**Calculated bulk modulus, volume per atom and formation energy of crystals of space group P-43m**

The table below lists the bulk modulus, volume per atom and formation energy of 11 crystals of space group P-43m. All values were calculated with MACE-MPA-0 in MACE.

<table>
<tr><th>crystal</th><th>bulk modulus (GPa)</th><th>volume per atom (Å³)</th><th>formation energy (eV/atom)</th></tr>
<tr><td>SiSn3C4</td><td>160.95</td><td>14.78</td><td>0.50</td></tr>
<tr><td>Ta4Fe4Bi3Sb</td><td>190.43</td><td>17.67</td><td>0.16</td></tr>
<tr><td>Nb2Cd3Sb4</td><td>57.09</td><td>30.09</td><td>0.16</td></tr>
<tr><td>SiGe7</td><td>75.20</td><td>22.88</td><td>0.00</td></tr>
<tr><td>Nb2Cd3P4</td><td>82.62</td><td>22.69</td><td>−0.08</td></tr>
<tr><td>AlIn3N4</td><td>133.21</td><td>14.50</td><td>−0.30</td></tr>
<tr><td>Ga3In5Pd4</td><td>70.89</td><td>21.11</td><td>−0.39</td></tr>
<tr><td>HfTi3Ni4Si4</td><td>149.11</td><td>14.83</td><td>−0.72</td></tr>
<tr><td>Rb4TiSe4</td><td>14.16</td><td>36.77</td><td>−1.19</td></tr>
<tr><td>Rb4ZrSe4</td><td>15.40</td><td>37.88</td><td>−1.24</td></tr>
<tr><td>Y4MgP4O</td><td>72.51</td><td>21.67</td><td>−1.43</td></tr>
</table>

The two ends of the bulk modulus column are Ta4Fe4Bi3Sb, whose value of 190.43 GPa is the highest, and Rb4TiSe4, whose value of 14.16 GPa is the lowest. The bulk modulus mostly runs against the volume per atom, so that a larger volume per atom tends to come with a lower bulk modulus. One exception is Ta4Fe4Bi3Sb compared with AlIn3N4: its volume per atom is larger, 17.67 Å³ against 14.50 Å³, but its bulk modulus of 190.43 GPa is higher than the 133.21 GPa of AlIn3N4.